The table lists the maximum gap near the Fermi level and maximum atomic spin moment of 15 point defects in crystals that contain oxygen. All values were calculated with PBE0 in VASP. Before these calculations, all structures had been relaxed with r2SCAN.

```
crystal	crystal structure	defect	max. gap near the Fermi level (eV)	max. spin moment of an atom (μB)
Li2MnO3	C2/m	P-doped, cell of 36 atoms	2.4	3.1
Zn2Ni3O8	P6_3mc	Ni-on-Zn antisite (6-fold site), cell of 26 atoms	2.2	1.6
BaZrO3	I4/mcm	8.33% N	2.5	0.6
HfSnO4	Pmma	6.25% N	3.6	0.6
Ta2NbSbO10	Cm	10% N	3.0	0.6
Ta3VO10	Pm	5% N	2.2	0.6
MgSiO3	R3c	Si vacancy, cell of 39 atoms	5.7	0.5
TaAgO3	R-3c	Ta vacancy, cell of 39 atoms	1.8	0.4
Mg5ZnO6	C2/m	Mg vacancy (site 1 of 3), cell of 23 atoms	4.6	0.3
BPO4	I-4	Ge-doped, cell of 30 atoms	4.3	0.3
BaTiO3	Pm	O vacancy (next to 1 Ti), cell of 29 atoms	2.7	0.3
K2MoO4	spinel	12.5% V	4.1	0.3
LiSiBO4	I-4	Zn-doped, cell of 35 atoms	6.9	0.2
LuAlO3	R3c	12.5% Cd	5.5	0.1
CaAs2O6	P-31m	Sn-doped, cell of 27 atoms	5.0	0.1
```

Of all crystals listed, Zn-doped LiSiBO4 has the largest maximum gap near the Fermi level (6.9 eV). The Ta vacancy in TaAgO3 has the smallest maximum gap near the Fermi level (1.8 eV). Maximum atomic spin moment and maximum gap near the Fermi level tend to move in opposite directions. Where the maximum atomic spin moment is larger, the maximum gap near the Fermi level is usually smaller. An example against the trend is BaZrO3 with 8.33% N. Its maximum atomic spin moment of 0.6 μB exceeds the 0.4 μB of the Ta vacancy in TaAgO3. Its maximum gap near the Fermi level of 2.5 eV is nonetheless larger than that of the Ta vacancy in TaAgO3, which is 1.8 eV. The Si vacancy in MgSiO3 and Ge-doped BPO4 likewise depart from the tendency. Of the two, the Si vacancy in MgSiO3 has the larger maximum atomic spin moment (0.5 μB against 0.3 μB). Its maximum gap near the Fermi level (5.7 eV) is still larger than that of Ge-doped BPO4 (4.3 eV). The 3 crystals that contain tantalum have a mean maximum gap near the Fermi level of 2.3 eV. For the others, the mean is 4.1 eV.